# Mean nearest-neighbour distance, band gap, density of states near the Fermi level and Fermi velocity of crystals with the rock-salt structure

The table lists mean nearest-neighbour distance, band gap, density of states near the Fermi level and Fermi velocity for 7 crystals with the rock-salt structure, calculated at the PBE+D4 level with CP2K.

```
crystal	mean nearest-neighbour distance (Å)	band gap (eV)	DOS within 0.2 eV of the Fermi level (states/eV per atom)	mean Fermi velocity (×10⁵ m/s)
GaP	2.55	0.00	0.526	8.4
GaS	2.60	0.00	0.412	8.9
AuSe	2.72	0.00	0.463	10.9
LaS	2.92	0.00	0.481	8.4
CdTe	3.03	0.00	0.430	5.6
LaSb	3.24	0.00	0.153	6.1
LaBi	3.30	0.00	0.157	6.3
```

A higher density of states near the Fermi level tends to go with a smaller mean nearest-neighbour distance. LaS and GaS run against this trend. The density of states near the Fermi level of LaS is higher (0.481 states/eV per atom against 0.412 states/eV per atom), but its mean nearest-neighbour distance is larger (2.92 Å against 2.60 Å). The mean nearest-neighbour distance ranges from 2.55 Å for GaP to 3.30 Å for LaBi.